**Crystals that contain yttrium: effective hole mass and mean nearest-neighbour distance**

The table lists the effective hole mass and mean nearest-neighbour distance of 10 crystals that contain yttrium, calculated with PBEsol in Quantum ESPRESSO 7.5.

<table>
<tr><th>crystal</th><th>structure</th><th>hole mass (mₑ)</th><th>mean nearest-neighbour distance (Å)</th></tr>
<tr><td>Y2Mn2O7</td><td>Fd-3m</td><td>2.0</td><td>1.9672</td></tr>
<tr><td>Y3Sc2InN6</td><td>P2/m</td><td>0.5</td><td>2.3183</td></tr>
<tr><td>Ba3Y2O6</td><td>I4/mmm</td><td>1.5</td><td>2.2788</td></tr>
<tr><td>YAl4BN6</td><td>P3m1</td><td>0.7</td><td>1.8394</td></tr>
<tr><td>YAlIn2N4</td><td>P3m1</td><td>0.7</td><td>2.0683</td></tr>
<tr><td>YTaO4</td><td>P2/c</td><td>1.9</td><td>1.9771</td></tr>
<tr><td>YScIn2N4</td><td>Cm</td><td>0.6</td><td>2.2795</td></tr>
<tr><td>YAlIn2O6</td><td>R3</td><td>2.2</td><td>2.0074</td></tr>
<tr><td>Y2Sc2InN5</td><td>C2/m</td><td>0.6</td><td>2.2723</td></tr>
<tr><td>YSc3GaInN6</td><td>Cm</td><td>0.6</td><td>2.1907</td></tr>
</table>

For the mean nearest-neighbour distance, the extremes are Y3Sc2InN6 at 2.3183 Å and YAl4BN6 at 1.8394 Å. In most cases, a crystal with a larger mean nearest-neighbour distance has a smaller effective hole mass. YAlIn2O6 goes against this tendency. Its mean nearest-neighbour distance is larger than that of YAl4BN6 (2.0074 Å against 1.8394 Å), yet its effective hole mass, 2.2 mₑ, is larger than the 0.7 mₑ of YAl4BN6. Likewise, Ba3Y2O6 does not fit the pattern when set beside YSc3GaInN6. Its mean nearest-neighbour distance is larger (2.2788 Å against 2.1907 Å), yet the effective hole mass of Ba3Y2O6 is larger than that of YSc3GaInN6, 1.5 mₑ against 0.6 mₑ.